For 14 crystals of space group P3m1 that contain sulfur, we calculated lattice parameter a and maximum zone-centre phonon frequency without LO shift with rev-vdW-DF2, using CP2K 2026.2. The results are given in the following table. The mean atomic mass requires no calculation of the crystal. It is obtained from the formula alone.

| crystal | a (Å) | mean atomic mass (u) | max. phonon at Γ, no LO shift (cm⁻¹) |
|---|---|---|---|
| HfTiS4 | 3.5212 | 59 | 346.5 |
| Ti2Se3S | 3.4521 | 61 | 349.1 |
| GeSeS | 3.5620 | 61 | 335.6 |
| ZnCd3S4 | 4.0897 | 66 | 315.1 |
| ZrSeS | 3.7206 | 67 | 305.9 |
| MoSeS | 3.2663 | 69 | 370.5 |
| PtSnS4 | 3.6497 | 74 | 342.3 |
| NbMoSe3S | 3.3606 | 76 | 376.2 |
| TaPtSnS6 | 3.5527 | 76 | 361.5 |
| ZnHgS2 | 3.9974 | 83 | 314.1 |
| WMoSe2S2 | 3.2427 | 84 | 433.2 |
| Mo4Te5SeS2 | 3.4673 | 97 | 384.7 |
| Hf2Se3S | 3.7064 | 104 | 301.1 |
| Hf2TeSe2S | 3.7549 | 112 | 291.4 |

The maximum zone-centre phonon frequency without LO shift and the lattice parameter a tend to move in opposite directions: a higher maximum zone-centre phonon frequency without LO shift usually comes with a smaller lattice parameter a. Not every pair follows the rule. For ZnCd3S4 the maximum zone-centre phonon frequency without LO shift is 315.1 cm⁻¹ and for Hf2Se3S it is 301.1 cm⁻¹, yet the lattice parameter a of ZnCd3S4 (4.0897 Å) is larger than that of Hf2Se3S (3.7064 Å).